### Calculated linear thermal expansion coefficient at 300 K, Grüneisen parameter, lattice parameter a and Young's modulus for crystals of space group P-43m that contain sulfur

Below are linear thermal expansion coefficient at 300 K, Grüneisen parameter, lattice parameter a and Young's modulus of 15 crystals of space group P-43m that contain sulfur. They come from PET-OMAD-S calculations run in UPET 0.3.1.

| crystal | linear thermal expansion at 300 K (×10⁻⁶/K) | Grüneisen parameter at 300 K | a (Å) | Young's modulus (GPa) |
|---|---|---|---|---|
| K5Na3S4 | 29.99 | 1.5 | 7.07 | 23.1 |
| Na7LiS4 | 27.51 | 1.4 | 6.42 | 40.3 |
| Zn4Te3S | 8.65 | 0.9 | 5.90 | 64.2 |
| Be4TeS3 | 6.83 | 0.8 | 5.04 | 129.6 |
| Zn4Se3S | 7.44 | 0.8 | 5.56 | 76.2 |
| NbCu3S4 | 11.73 | 0.8 | 5.42 | 64.1 |
| Zn4S3O | 6.12 | 0.8 | 5.15 | 91.0 |
| Zn4TeS3 | 6.30 | 0.7 | 5.54 | 76.1 |
| Zn3CdS4 | 5.99 | 0.7 | 5.47 | 75.6 |
| MgZn3S4 | 5.90 | 0.7 | 5.43 | 73.9 |
| Zn4SO3 | 4.69 | 0.6 | 4.75 | 90.2 |
| Cd4Te3S | 5.38 | 0.6 | 6.33 | 34.0 |
| ZnCd3S4 | 4.77 | 0.6 | 5.71 | 57.2 |
| Cd4TeS3 | 4.57 | 0.5 | 5.99 | 43.2 |
| Cd4Se3S | 3.35 | 0.4 | 6.02 | 39.9 |

On the whole, the Young's modulus drops as the lattice parameter a rises. Zn4Se3S and NbCu3S4 go against the tendency. The lattice parameter a is larger for Zn4Se3S, at 5.56 Å against 5.42 Å. Its Young's modulus is still higher, at 76.2 GPa against 64.1 GPa. The Young's modulus ranges from 23.1 GPa for K5Na3S4 to 129.6 GPa for Be4TeS3.